Table of band gap, effective electron mass and effective hole mass for crystals that contain oxygen

Using VASP and PBEsol, we calculated the band gap, effective electron mass and effective hole mass for 10 crystals that contain oxygen, and the table shows the results.

| crystal | structure | band gap (eV) | electron mass (mₑ) | hole mass (mₑ) |
|---|---|---|---|---|
| SiGeSn2O8 | P3 | 2.67 | 0.50 | 3.3 |
| PdSeO4 | C2/c | 1.28 | 1.68 | 2.4 |
| ZrTi2GeO8 | I-4m2 | 1.81 | 1.04 | 1.8 |
| LiLaTa2O7 | I-4m2 | 2.21 | 0.50 | 1.5 |
| Ca3Ti2SnO9 | P4/mmm | 1.76 | 0.59 | 1.5 |
| ZrSi2Ge4SnO16 | Cm | 2.06 | 0.32 | 1.5 |
| HfTiSn2Pb4O12 | I4mm | 2.21 | 0.38 | 0.8 |
| LuYO3 | cubic perovskite | 0.82 | 0.55 | 0.7 |
| K2ZnCdO3 | P2_1 | 0.98 | 0.21 | 0.7 |
| Ba4As2O | I4/mmm | 0.54 | 0.19 | 0.2 |

SiGeSn2O8 has the largest effective hole mass in the table, at 3.3 mₑ, and Ba4As2O the smallest, at 0.2 mₑ. Here effective electron mass and effective hole mass go hand in hand. Where the effective electron mass is larger, the effective hole mass is usually larger too. The trend does not hold for LuYO3 and ZrSi2Ge4SnO16. With 0.55 mₑ against 0.32 mₑ, LuYO3 is the one whose effective electron mass is larger, but its effective hole mass is smaller (0.7 mₑ against 1.5 mₑ).